Below are the electron affinity and band gap of 14 films that contain nitrogen. None of these numbers comes from experiment. They were all calculated in GPAW 26.7.0 at the HSE06@PBE level. The structures used here were not relaxed with the same method. They had been relaxed with r2SCAN first.

```
crystal         crystal structure    film  electron affinity (eV)  band gap (eV)
KCSN(010)                    Pbcm   9.9 Å                     1.3           5.31
KSeCN(010)                   Pbcm   6.7 Å                     1.7           4.70
MgCd2C3N6(010)               C2/m  15.5 Å                     2.3           3.36
Na3PN2O6(010)                Imm2  15.7 Å                     2.3           4.16
YN(001)                 rock salt  12.1 Å                     2.6           1.36
AlGa3P2N2(010)                 Cm   3.5 Å                     3.0           3.42
ZnSiN2(100)                Pna2_1   7.9 Å                     3.1           3.44
Si2N2O(010)                Cmc2_1   5.5 Å                     3.2           4.09
Si3N4(0001)                P6_3/m   5.9 Å                     3.3           3.73
AlGa5N6(10-10)               P31m   9.5 Å                     3.5           3.27
AlGa2N3(100)               Cmc2_1   4.7 Å                     3.7           2.69
Si3As3N(0001)              P6_3/m   7.7 Å                     4.0           1.12
B3P2N(100)                   Imm2   9.0 Å                     4.2           1.98
AlB3P2N2(010)                  Cm   4.6 Å                     4.5           1.31
```

Now compare electron affinity and band gap. Crystals with a larger electron affinity mostly have a smaller band gap. This is a tendency, not a strict rule. The trend does not hold for every pair. Compare Si2N2O(010) with MgCd2C3N6(010). The electron affinity of Si2N2O(010) is 3.2 eV, that of MgCd2C3N6(010) is 2.3 eV. But the band gap of Si2N2O(010) is larger, at 4.09 eV against 3.36 eV. Start with the extremes. AlB3P2N2(010) has the largest electron affinity in the table, at 4.5 eV. KCSN(010) has the smallest, at 1.3 eV.